Sheets that contain sulfur and their electron affinity, band gap and ionisation energy

I ran PBE calculations in CP2K for 9 sheets that contain sulfur. The table gives their electron affinity, band gap and ionisation energy. The geometries come from an earlier relaxation with PBE+D3(BJ). That is not the method behind the values here.

| crystal | form | electron affinity (eV) | band gap (eV) | ionisation energy (eV) |
|---|---|---|---|---|
| Hf2TiSnS8 | single layer | 5.9 | 0.668 | 6.595 |
| HfSn2S6 | single layer | 5.8 | 1.026 | 6.862 |
| ZrHf3Se4S4 | single layer | 5.2 | 0.652 | 5.830 |
| Re3S4Cl | 2 layers | 5.2 | 1.426 | 6.600 |
| PtS2 | turned 180°, S over S | 4.6 | 1.384 | 5.966 |
| MoS2 | 5 layers | 4.4 | 0.879 | 5.256 |
| Sb2S3 | 3 layers | 4.4 | 1.186 | 5.541 |
| NbS2Cl2 | 2 layers | 4.0 | 1.490 | 5.524 |
| WS2 | 4 layers | 3.9 | 1.081 | 4.956 |

- Crystals with a higher ionisation energy mostly have a larger electron affinity as well. It is a tendency, not a strict rule.
- HfSn2S6 and Hf2TiSnS8 go against this. HfSn2S6 has the higher ionisation energy, 6.862 eV against 6.595 eV. Yet its electron affinity is smaller, 5.8 eV against 5.9 eV.
- Averaged over the 3 crystals that contain hafnium, the ionisation energy is 6.429 eV. For the rest it is 5.641 eV.
- The highest ionisation energy belongs to HfSn2S6, with 6.862 eV. The lowest belongs to WS2, with 4.956 eV.